The table below collects the calculated band gaps of 11 crystals that contain phosphorus, obtained with G0W0@PBEsol in VASP. The crystal structures had been relaxed with PBEsol before these calculations. Only the mean atomic mass was not calculated, since it follows directly from the formula.

```
crystal               mean atomic mass (u)  band gap (eV)
B6PN5 (R3)                            13.8          4.862
GaPO4 (I-4)                           27.4          7.937
Al4AsP3 (P-43m)                       34.5          1.874
Al4AsP3 (P3m1)                        34.5          2.356
Al4AsP3 (Amm2)                        34.5          1.987
AlGaPN (Pmc2_1)                       35.4          1.102
Al2AsP (Pm)                           40.0          1.898
Al3GaAs2P2 (P3m1)                     45.3          1.925
Ga4As3P (Pm)                          66.8          1.400
GaInAsP (I2_12_12_1)                  72.6          1.003
AlInSbP (Pmm2)                        73.6          0.768
```

- Where the mean atomic mass is higher, the band gap is usually smaller.
- For Al3GaAs2P2, the mean atomic mass of 45.3 u exceeds the 34.5 u of Al4AsP3 (P-43m), yet its band gap is larger, 1.925 eV against 1.874 eV, contrary to the trend.
- Among the 7 crystals that contain aluminium, the mean band gap is 1.701 eV, compared with 3.800 eV for the remaining ones.
- Across the table, the band gap is largest for GaPO4 (7.937 eV) and smallest for AlInSbP (0.768 eV).